All 11 crystals of space group R-3m that contain sulfur in the table were run with PBEsol in VASP 6.6.1, and the columns give Debye temperature and basal-plane thermal expansion coefficient at 300 K.

| crystal | elastic Debye temperature (K) | basal-plane thermal expansion coefficient at 300 K (×10⁻⁶/K) |
|---|---|---|
| KYS2 | 346 | 12 |
| CsYS2 | 278 | 13 |
| YTlS2 | 252 | 13 |
| NaInS2 | 333 | 15 |
| LiYS2 | 380 | 16 |
| NaTiS2 | 462 | 17 |
| InTlS2 | 224 | 9 |
| RbScS2 | 354 | 14 |
| KBiS2 | 249 | 18 |
| CsBiS2 | 214 | 20 |
| LuTlS2 | 232 | 12 |

Basal-plane thermal expansion coefficient at 300 K and Debye temperature show no clear relation here. Of all entries, NaTiS2 shows the highest Debye temperature, 462 K, and CsBiS2 the lowest, 214 K. Averaged over the 3 crystals that contain thallium, the Debye temperature is 236 K, compared with 327 K for the rest.